Here we collect the mean nearest-neighbour distance, effective hole mass and minimum direct gap of 12 crystals of three elements. The values come from calculations with PBEsol, run in VASP 6.6.1.

| crystal | mean nearest-neighbour distance (Å) | hole mass (mₑ) | minimum direct gap (eV) |
|---|---|---|---|
| ZrGe5N8 (R-3m) | 1.94 | 0.40 | 0.8 |
| MgBe3Te4 (P-43m) | 2.50 | 0.33 | 2.0 |
| CdAl2O4 (Imma) | 1.89 | 1.13 | 2.1 |
| Zn6CdO7 (Imm2) | 1.99 | 0.23 | 0.3 |
| Ga8AsP7 (Cm) | 2.30 | 0.20 | 0.8 |
| Mg5TeSe4 (I4/m) | 2.68 | 0.34 | 1.6 |
| Al3GaSb4 (P3m1) | 2.66 | 0.14 | 0.4 |
| TiSiO4 (C2/m) | 1.81 | 1.97 | 2.7 |
| Ge2OF2 (P4_2/nmc) | 1.96 | 0.86 | 2.7 |
| SrLiAs (P-6m2) | 2.78 | 0.50 | 0.8 |
| Mg4Ta2O9 (P-3) | 1.94 | 1.30 | 0.7 |
| AlFeO3 (R32) | 1.88 | 2.47 | 0.7 |

In most cases, a larger effective hole mass comes with a smaller mean nearest-neighbour distance. SrLiAs and Zn6CdO7 go against this trend. SrLiAs has the larger effective hole mass of the two, 0.50 mₑ against 0.23 mₑ. Yet its mean nearest-neighbour distance is larger: 2.78 Å against 1.99 Å. This is not the only exception. For Mg5TeSe4 and Ga8AsP7, the effective hole mass is 0.34 mₑ and 0.20 mₑ, so Mg5TeSe4 has the larger effective hole mass. The mean nearest-neighbour distance is 2.68 Å for Mg5TeSe4 and 2.30 Å for Ga8AsP7, so the mean nearest-neighbour distance of Mg5TeSe4 is larger. The mean nearest-neighbour distance ranges from 1.81 Å for TiSiO4 to 2.78 Å for SrLiAs.